**Computed minimum direct gaps of selected crystals that contain phosphorus**

For 9 crystals that contain phosphorus, the minimum direct gaps were calculated with PBE, using GPAW, and are listed in the table. The crystal structures had been relaxed with PBEsol before these calculations. The mean atomic mass is not a result of the calculations. It follows directly from the formula.

| crystal | structure | mean atomic mass (u) | minimum direct gap (eV) |
|---|---|---|---|
| NaPF6 | Fm-3m | 21 | 7.04 |
| AlGa2P3 | Cc | 43 | 1.99 |
| Al3Ga2As2P3 | Cm | 46 | 1.77 |
| Ga3AsP2 | Cc | 58 | 1.47 |
| Ga2AsP | Cmm2 | 61 | 1.20 |
| Ga3P2N | Cc | 48 | 1.19 |
| AlGaBP3 | P3m1 | 33 | 1.11 |
| Ga4As3P | P-43m | 67 | 0.87 |
| GaInAsP | R3m | 73 | 0.42 |

Crystals with a larger minimum direct gap tend to have a lower mean atomic mass. Compare Ga3AsP2 with AlGaBP3: the minimum direct gap is 1.47 eV for Ga3AsP2 and 1.11 eV for AlGaBP3, so Ga3AsP2 has the larger minimum direct gap. Its mean atomic mass, however, is higher, 58 u against 33 u. The minimum direct gap ranges from 0.42 eV for GaInAsP to 7.04 eV for NaPF6.